# Crystals of space group Imm2: density and mean nearest-neighbour distance

In this section I turn to 10 crystals of space group Imm2. Their density and mean nearest-neighbour distance, as listed below, come from calculations with PET-OMAD-S that I carried out in UPET. Unlike the other columns, the mean atomic mass requires no calculation of the kind described here, since it is fixed by the formula.

| crystal | mean atomic mass (u) | density (g/cm³) | mean nearest-neighbour distance (Å) |
|---|---|---|---|
| Sn2SeS3 | 68.8 | 4.82 | 2.596 |
| AlIn2Sb2P | 88.5 | 5.02 | 2.622 |
| Al2InAs2P | 58.3 | 4.10 | 2.424 |
| CsRbSiI5Br | 106.8 | 4.65 | 2.890 |
| Al2BP3 | 26.3 | 2.55 | 2.112 |
| Zn5TeSeS3 | 63.0 | 4.88 | 2.384 |
| Ga2In3Sb3As2 | 99.9 | 5.61 | 2.641 |
| GeSb2Te2S2 | 90.8 | 5.53 | 2.599 |
| Zn5TeSe4 | 77.0 | 5.46 | 2.457 |
| Al2Ga3Sb4As | 82.5 | 4.98 | 2.601 |

The largest mean nearest-neighbour distance in the table belongs to CsRbSiI5Br and the smallest to Al2BP3. Looking down the table, I see that the crystals with a higher mean atomic mass mostly show a larger mean nearest-neighbour distance too. A counterexample: Zn5TeSeS3 (mean atomic mass 63.0 u, mean nearest-neighbour distance 2.384 Å) and Al2InAs2P (mean atomic mass 58.3 u, mean nearest-neighbour distance 2.424 Å). The mean atomic mass of Zn5TeSeS3 is higher, yet its mean nearest-neighbour distance is smaller.